### Crystals that contain copper: Fermi velocity, density of states near the Fermi level, volume per atom and formation energy

The table lists the Fermi velocity, density of states near the Fermi level, volume per atom and formation energy of 9 crystals that contain copper, calculated with PBE in the unnamed code. Densities from PBE are usually slightly too low, because its volumes are slightly larger than measured.

| crystal | mean Fermi velocity (×10⁵ m/s) | DOS within 0.2 eV of the Fermi level (states/eV per atom) | volume per atom (Å³) | formation energy (eV/atom) |
|---|---|---|---|---|
| CoCu3 (Fm-3m) | 1.900 | 1.42 | 11.8 | 0.210 |
| NiCuIr (Fmm2) | 2.797 | 1.30 | 13.0 | 0.194 |
| CoNiCu (Fmm2) | 2.656 | 1.23 | 11.4 | 0.127 |
| Cu3Ir (R-3m) | 4.581 | 0.60 | 12.8 | 0.057 |
| CuAu (WC type) | 11.025 | 0.31 | 15.3 | 0.031 |
| NiCu2Sn (F-43m) | 8.387 | 0.39 | 14.0 | −0.030 |
| VCu2Ge (P4/mmm) | 3.148 | 0.56 | 13.1 | −0.063 |
| LiZnCu2 (P4/mmm) | 10.189 | 0.29 | 12.7 | −0.111 |
| CuO (P4_2/mmc) | 2.915 | 0.56 | 11.2 | −0.571 |

Formation energy ranges from −0.571 eV/atom for CuO to 0.210 eV/atom for CoCu3. Where the formation energy is higher, the density of states near the Fermi level is mostly higher too. The tendency fails for CuAu and CuO. Although CuAu has the higher formation energy (0.031 eV/atom against −0.571 eV/atom), its density of states near the Fermi level is lower (0.31 states/eV per atom against 0.56 states/eV per atom).